Minimum direct gaps in a set of crystals with the zinc-blende structure

For 11 crystals with the zinc-blende structure, the minimum direct gaps given below were calculated with LDA using FLEUR. The structures used here had first been relaxed with PBE. The formula alone fixes the mean atomic mass, so this column is not a calculated result.

```
crystal,minimum direct gap (eV),mean atomic mass (u)
HfC,0.2,95
InP,0.2,73
BeTe,3.6,68
GaP,1.4,50
BAs,3.2,43
GeC,3.2,42
ZnO,0.6,41
ScN,2.3,29
AlN,4.0,20
SiC,4.5,20
BN,8.6,12
```

The 3 crystals that contain nitrogen have a mean minimum direct gap of 5.0 eV, the others one of 2.1 eV. Comparing any two crystals, the one with the larger minimum direct gap usually has the lower mean atomic mass. The tendency does not hold for BeTe and ZnO. Although BeTe has the larger minimum direct gap, 3.6 eV compared with 0.6 eV, its mean atomic mass of 68 u is higher than the 41 u of ZnO.